The table below lists 10 films with (100) faces with their density of states near the Fermi level and work function, all calculated with r2SCAN in GPAW. The crystal structures were relaxed with PBEsol beforehand, and these calculations use those geometries.

| crystal | crystal structure | film | DOS within 0.2 eV of the Fermi level (states/eV per atom) | work function (eV) |
|---|---|---|---|---|
| AgIrGe2(100) | Pmn2_1 | 7.4 Å | 0.355 | 4.3 |
| CoPdGe2(100) | Pmn2_1 | 10.2 Å | 0.439 | 4.6 |
| NiCu3Ag2(100) | C2/m | 15.9 Å | 0.446 | 4.3 |
| MoAs2(100) | C2/m | 15.8 Å | 0.472 | 4.6 |
| TiSi(100) | Cmmm | 7.2 Å | 0.611 | 3.9 |
| RuWO4(100) | Cmmm | 6.8 Å | 0.635 | 5.8 |
| Ti2SiGe(100) | C2/m | 8.7 Å | 0.661 | 3.7 |
| CoReB(100) | Pnma | 5.6 Å | 0.700 | 5.3 |
| HfNi2Si2(100) | I4/mmm | 7.4 Å | 0.763 | 4.8 |
| TiCd(100) | P4/nmm | 8.6 Å | 0.933 | 3.9 |

I could not find a consistent link between the work function and the density of states near the Fermi level in these data. The work function ranges from 3.7 eV for Ti2SiGe(100) up to 5.8 eV for RuWO4(100). Of these crystals, 3 contain titanium. Their mean work function is 3.8 eV, while the others have a mean of 4.8 eV.